# Films that contain sodium and their calculated surface energy, band gap and mean nearest-neighbour distance

This table reports calculated surface energy, band gap and mean nearest-neighbour distance for 11 films that contain sodium. The calculations used PBE in GPAW.

```
crystal         crystal structure    film  surface energy (J/m²)  band gap (eV)  mean nearest-neighbour distance (Å)
NaScPd2(110)               P4/mmm   4.6 Å                  0.801          0.000                               2.7368
NaAlGe(100)                P4/nmm   8.4 Å                  0.545          0.000                               2.7573
NaMo3Se3(0001)             P6_3/m   6.8 Å                  0.884          0.000                               2.6262
NaSrP(10-10)                P-62m   6.7 Å                  0.698          0.360                               2.8981
Na3PSe4(100)              P-42_1c  11.0 Å                  0.215          1.493                               2.5148
Na2S(010)                    Pnma   4.3 Å                  0.299          1.643                               2.6435
Na5I2Cl3(100)                C2/m   6.1 Å                  0.330          3.152                               2.6886
NaC(110)                 I4_1/acd  12.0 Å                  0.428          3.230                               1.9087
NaBr(110)               rock salt  10.6 Å                  0.258          3.570                               2.9319
NaCl(110)               rock salt   8.1 Å                  0.309          4.320                               2.7277
CsNaF2(11-20)                R-3m   9.5 Å                  0.146          4.445                               2.4263
```

With 0.884 J/m², NaMo3Se3(0001) shows the highest surface energy of the crystals listed, whereas CsNaF2(11-20) shows the lowest surface energy, 0.146 J/m². For the majority of entries, a higher surface energy is accompanied by a smaller band gap. NaC(110) and Na3PSe4(100) depart from this tendency. NaC(110) has the higher surface energy (0.428 J/m² against 0.215 J/m²), yet its band gap (3.230 eV) is larger than that of Na3PSe4(100) (1.493 eV).